### Maximum shift of a host atom and outward shift of the neighbours of silicon vacancies

For 8 silicon vacancies I give here the maximum shift of a host atom and outward shift of the neighbours. The values come from my own calculations with r2SCAN, run in VASP 6.6.1.

| crystal | crystal structure | defect | max. shift of a host atom (Å) | mean outward shift of neighbours (Å) |
|---|---|---|---|---|
| SiO2 | P4_2/mnm | Si vacancy, cell of 23 atoms | 0.1 | 0.12 |
| HfSi2 | Cmcm | Si vacancy (next to 6 Hf and 2 Si), cell of 29 atoms | 0.3 | -0.05 |
| Si11Ge | Cm | Si vacancy (site 11 of 11), cell of 35 atoms | 0.1 | -0.11 |
| Mn3Si | Fm-3m | Si vacancy, cell of 31 atoms | 0.2 | -0.16 |
| Si9Sn | R3m | Si vacancy (site 5 of 9), cell of 29 atoms | 0.4 | -0.17 |
| Si3Ge5Sn2 | Imm2 | Si vacancy (site 1 of 2), cell of 29 atoms | 0.5 | -0.25 |
| Si | Ia-3 | Si vacancy, cell of 31 atoms | 1.1 | -0.38 |
| SiSn7 | P3m1 | Si vacancy, cell of 31 atoms | 1.5 | -0.42 |

Of the crystals listed, the Si vacancy in SiO2 has the largest outward shift of the neighbours, 0.12 Å, and the Si vacancy in SiSn7 the smallest, -0.42 Å. Where one crystal has a larger outward shift of the neighbours than another, its maximum shift of a host atom is usually smaller. The maximum shift of a host atom of the Si vacancy in HfSi2 is larger than that of the Si vacancy in Si11Ge (0.3 Å against 0.1 Å), even though the Si vacancy in HfSi2 has the larger outward shift of the neighbours (-0.05 Å against -0.11 Å). Among the crystals that contain tin, 3 in all, the outward shift of the neighbours averages -0.28 Å. The remaining crystals average -0.12 Å.